Computed minimum direct gap and density of crystals that contain phosphorus

The table below lists the minimum direct gap and density of 11 crystals that contain phosphorus, all calculated with PBE+D3 in CP2K.

| crystal | structure | minimum direct gap (eV) | density (g/cm³) |
|---|---|---|---|
| GaPO4 | P3_121 | 4.4 | 3.5 |
| AsPF10 | P-1 | 4.1 | 3.0 |
| Al3AsP2 | C222 | 1.6 | 2.8 |
| Li5PH2 | P4/mmm | 0.8 | 1.1 |
| LuGaAsP | Pmm2 | 0.7 | 5.6 |
| B2PN | P-4m2 | 0.5 | 3.2 |
| InP | R-3m | 0.5 | 4.6 |
| AlB5P6 | P-62m | 0.5 | 2.2 |
| GaInP2 | P3m1 | 0.5 | 4.4 |
| Na5PH2 | P4/mmm | 0.5 | 1.4 |
| GaIn2AsP2 | I-4m2 | 0.3 | 4.8 |

Comparing the density with the minimum direct gap across the table reveals no consistent pattern. The minimum direct gap is largest for GaPO4 and smallest for GaIn2AsP2, with values of 4.4 eV and 0.3 eV respectively.